Listed below are 7 crystals of space group P-3m1 together with their band gaps, as calculated with PBEsol in GPAW. Before these calculations, all structures were relaxed with PBE. It should be kept in mind that the mean atomic mass follows from the formula alone and is not a computed result.

```
crystal     mean atomic mass (u)  band gap (eV)
ZrSiO4                        31          4.061
HfSiO4                        45          3.977
TiSiO4                        23          3.249
Sr3MgNb2O9                    41          2.728
Ta2Nb4C3                      86          0.000
Ta2NbC3                       82          0.000
VMoAs2                        74          0.000
```

No simple group trend appears in TiSiO4 3.249 eV, ZrSiO4 4.061 eV, HfSiO4 3.977 eV: as one element moves down its group, the band gap does not change monotonically. There is a general tendency for the mean atomic mass to be lower where the band gap is larger.

Compare ZrSiO4 with TiSiO4. Although ZrSiO4 has the larger band gap (4.061 eV versus 3.249 eV), its mean atomic mass of 31 u is higher than that of TiSiO4, which is 23 u. A useful split is between the 4 crystals that contain oxygen and the others. The mean band gap is 3.504 eV for the former and 0.000 eV for the latter.